## Calculated minimum direct gaps, crystals of four elements

This entry records the minimum direct gaps of 16 crystals of four elements. The values came from B1WC calculations run in VASP 6.6.1. Geometry: relaxed with r2SCAN prior to the calculations recorded here. Unlike the other columns, the mean atomic mass followed directly from the formula.

| crystal | structure | minimum direct gap (eV) | mean atomic mass (u) |
|---|---|---|---|
| CdCu2GeTe4 | I-4 | 0.541 | 102.8 |
| In4GeP2Te | I-42m | 0.559 | 90.2 |
| BeAu2SnS4 | I-4 | 0.907 | 81.2 |
| Cu2HgSiTe4 | Pmn2_1 | 0.967 | 108.3 |
| Al2InBiP2 | Cm | 1.223 | 73.3 |
| Cu2HgSiS4 | Pmn2_1 | 1.595 | 60.5 |
| Al2BAsP2 | I-4m2 | 1.731 | 33.6 |
| Ag4SiGeS6 | P1 | 1.929 | 60.4 |
| YSc3InN5 | R3m | 2.394 | 40.9 |
| Mg4ZnHgO6 | P-3m1 | 2.426 | 38.3 |
| Al2InAsP2 | Cm | 2.455 | 50.9 |
| AuCSN | R3m | 2.708 | 63.8 |
| Na2BeSnS4 | I-4 | 3.417 | 37.7 |
| Mg4ZnCdO6 | P-3m1 | 3.671 | 30.9 |
| AgCSN | R3m | 3.769 | 41.5 |
| LiCSN | R3m | 6.078 | 16.3 |

In most cases, a crystal with a larger minimum direct gap showed a lower mean atomic mass. One case ran the other way: AuCSN, with the larger minimum direct gap (2.708 eV against 1.731 eV for Al2BAsP2), had a mean atomic mass of 63.8 u, higher than the 33.6 u of Al2BAsP2.